Computed values of band gap, maximum zone-centre phonon frequency without LO shift, density and volume per atom for crystals that contain indium

This table records the band gap, maximum zone-centre phonon frequency without LO shift, density and volume per atom calculated for 8 crystals that contain indium. VASP was used with r2SCAN+D3(BJ) throughout.

| crystal | structure | band gap (eV) | max. phonon at Γ, no LO shift (cm⁻¹) | density (g/cm³) | volume per atom (Å³) |
|---|---|---|---|---|---|
| InN | zinc blende | 0.0 | 463.41 | 6.89 | 15.52 |
| InBN2 | P-4m2 | 1.1 | 899.56 | 6.41 | 9.94 |
| In3Sb2P | Imm2 | 0.1 | 308.89 | 5.48 | 31.25 |
| In3SbAsP | Imm2 | 0.2 | 293.93 | 5.42 | 29.21 |
| In3As2P | Imm2 | 0.4 | 315.61 | 5.35 | 27.15 |
| In2SeS | P-3m1 | 1.1 | 281.63 | 5.05 | 28.01 |
| In2S3 | Cmc2_1 | 1.8 | 361.21 | 4.55 | 23.79 |
| Al3InSb2As2 | Amm2 | 0.7 | 351.47 | 4.53 | 27.00 |

In most cases, a larger volume per atom went with a lower maximum zone-centre phonon frequency without LO shift. The tendency did not hold for In3Sb2P and In2SeS. In3Sb2P had a volume per atom of 31.25 Å³ and a maximum zone-centre phonon frequency without LO shift of 308.89 cm⁻¹, while In2SeS had 28.01 Å³ and 281.63 cm⁻¹, so the larger volume per atom came with the higher maximum zone-centre phonon frequency without LO shift. The volume per atom ranged from 9.94 Å³ for InBN2 to 31.25 Å³ for In3Sb2P.